Calculated band gap and ionisation energy of films with (100) faces

For this report I calculated the band gap and ionisation energy of 8 films with (100) faces with HSE06, using the unnamed code, and the results are collected in the table. All structures were taken from an earlier relaxation with PBEsol.

| crystal | crystal structure | film | band gap (eV) | ionisation energy (eV) |
|---|---|---|---|---|
| Na3LiAgBr2Cl3(100) | Imm2 | 6.0 Å | 2.951 | 5.909 |
| NbAlO4(100) | P2_1 | 9.7 Å | 3.996 | 8.605 |
| PbO2(100) | Pbcn | 7.6 Å | 1.277 | 8.625 |
| In2CuAgS4(100) | I-4 | 14.0 Å | 1.749 | 5.672 |
| GaCuO2(100) | Pna2_1 | 13.3 Å | 1.032 | 5.662 |
| La5As4P(100) | Immm | 8.6 Å | 0.458 | 3.559 |
| SiO2(100) | P4_12_12 | 5.0 Å | 7.605 | 9.843 |
| PbClF(100) | P4/nmm | 8.1 Å | 4.924 | 7.422 |

Of all the crystals in the table, SiO2(100) has the highest ionisation energy (9.843 eV) and La5As4P(100) the lowest (3.559 eV). As far as I can see, the band gap tends to be larger where the ionisation energy is higher, with some exceptions.

An example that breaks the pattern is PbO2(100) compared with Na3LiAgBr2Cl3(100). Its ionisation energy (8.625 eV) is higher than that of Na3LiAgBr2Cl3(100) (5.909 eV), and still its band gap (1.277 eV) is smaller than the 2.951 eV of Na3LiAgBr2Cl3(100). The mean ionisation energy is 8.184 eV among the 4 crystals that contain oxygen and 5.640 eV among those that do not.